Calculated effective hole mass and band gap of crystals that contain cadmium

For 9 crystals that contain cadmium, the effective hole mass and band gap below were computed with SCAN using VASP 6.6.1. Each structure was first relaxed with PBE. The mean atomic mass is not a calculated result but follows from the formula.

| crystal | structure | hole mass (mₑ) | band gap (eV) | mean atomic mass (u) |
|---|---|---|---|---|
| Li6CdO4 | P4_2/nmc | 1.868 | 3.3 | 19.82 |
| Zn5CdSeS5 | P3m1 | 0.457 | 1.6 | 56.55 |
| ZnCdSeS | Cm | 0.364 | 1.4 | 72.21 |
| BeCd2HgS4 | Pm | 0.374 | 1.3 | 70.33 |
| BeCd2HgSe4 | Pm | 0.216 | 0.7 | 93.79 |
| Zn3CdO4 | P3m1 | 0.401 | 0.5 | 46.57 |
| CdPbTeS | R3m | 0.421 | 0.5 | 119.82 |
| Zn2Cd3HgTe6 | P3m1 | 0.135 | 0.4 | 119.51 |
| ZnCd4Te3S2 | R3m | 0.197 | 0.4 | 96.19 |

The effective hole mass ranges from 0.135 mₑ for Zn2Cd3HgTe6 to 1.868 mₑ for Li6CdO4. Where the effective hole mass is larger, the band gap tends to be larger too. The trend fails for CdPbTeS against ZnCdSeS. With the larger effective hole mass (0.421 mₑ against 0.364 mₑ), CdPbTeS has the smaller band gap (0.5 eV against 1.4 eV).